Overview of the calculated electron affinity and band gap of films with (11-20) faces

For 8 films with (11-20) faces, the electron affinity and band gap were calculated with HSE06. The calculations were performed with Quantum ESPRESSO, and the results are collected in the table. The geometries were not relaxed in these calculations but had been optimized earlier with r2SCAN.

\begin{tabular}{lrrrr}
\hline
crystal & crystal structure & film & electron affinity (eV) & band gap (eV) \\
\hline
SrZrO2(11-20) & R3m & 5.5 Å & 2.4 & 0.30 \\
CaZn2P2(11-20) & P-3m1 & 6.0 Å & 3.2 & 1.44 \\
TiSi3C4(11-20) & P3m1 & 7.8 Å & 3.6 & 1.52 \\
Al2PN(11-20) & P3m1 & 8.6 Å & 3.5 & 1.98 \\
B2PN(11-20) & R3m & 5.8 Å & 3.9 & 2.07 \\
AlBN2(11-20) & P3m1 & 4.3 Å & 2.5 & 3.15 \\
YH2Cl(11-20) & P6/mmm & 3.8 Å & 2.8 & 4.04 \\
Al2O3(11-20) & R3m & 7.5 Å & 2.8 & 4.95 \\
\hline
\end{tabular}

When the crystals are compared by band gap, no consistent trend in the electron affinity is observed. Averaged over the 3 crystals that contain phosphorus, the electron affinity is 3.5 eV. For the other crystals, the average is 2.8 eV. The largest electron affinity in the table is found for B2PN(11-20), at 3.9 eV, and the smallest for SrZrO2(11-20), at 2.4 eV.